This table contains calculated volume per atom, minimum direct gap and density for 11 crystals of two elements. Method: r2SCAN+rVV10. Program: unnamed code.

| crystal | structure | volume per atom (Å³) | minimum direct gap (eV) | density (g/cm³) |
|---|---|---|---|---|
| WO2 | P6_3/mmc | 11.330 | 1.77 | 10.54 |
| BeO | P4_2/mnm | 7.079 | 8.09 | 2.93 |
| SrO2 | I4/mmm | 13.711 | 3.41 | 4.83 |
| SiGe | P3m1 | 21.227 | 1.16 | 3.94 |
| CdI2 | P6_3mc | 35.897 | 2.77 | 5.65 |
| PbSe | P4/nmm | 28.368 | 0.90 | 8.38 |
| BiI | C2/m | 40.242 | 0.90 | 6.93 |
| BN | P-6m2 | 8.807 | 5.06 | 2.34 |
| PbBr2 | P6_3mc | 35.110 | 2.89 | 5.79 |
| V2O5 | P2_1/m | 11.140 | 2.11 | 3.87 |
| PbI2 | R-3m | 42.589 | 2.60 | 5.99 |

The highest density in the table belongs to WO2 (10.54 g/cm³), the lowest density to BN (2.34 g/cm³). Crystals with a larger minimum direct gap tend to have a lower density.

Against the trend, PbBr2, although its minimum direct gap (2.89 eV) is larger than that of SiGe (1.16 eV), has a density of 5.79 g/cm³, which is higher than the 3.94 g/cm³ of SiGe. Likewise, WO2 has a larger minimum direct gap than BiI (1.77 eV and 0.90 eV), but a higher density (10.54 g/cm³ and 6.93 g/cm³).